### A table of volume per atom and shear modulus for crystals that contain sodium

Below you will find 7 crystals that contain sodium. Their volume per atom and shear modulus were calculated with AM05, and VASP was the program used. The column with the mean atomic mass is worked out from the formula and is not an output of the calculations.

```
crystal        structure  volume per atom (Å³)  shear modulus (GPa)  mean atomic mass (u)
NaHO              P2_1/m                10.883                 16.3                    13
NaLiSe      half-Heusler                22.541                 12.1                    36
NaCu2        cubic Laves                15.178                 36.7                    50
NaLi2AgSe2         P-4m2                20.871                 14.8                    50
NaBr           rock salt                26.993                 11.3                    51
NaBr            P6_3/mmc                32.953                  4.4                    51
NaPt2        cubic Laves                17.378                 77.9                   138
```

Among these crystals, NaPt2 has the highest shear modulus (77.9 GPa). The lowest value, 4.4 GPa, is found for NaBr (P6_3/mmc). One trend stands out: when the shear modulus is higher, the volume per atom is in most cases smaller. Exceptions do occur, such as NaPt2 compared with NaHO. With 77.9 GPa against 16.3 GPa, NaPt2 has the higher shear modulus, but its volume per atom (17.378 Å³) is larger than that of NaHO (10.883 Å³).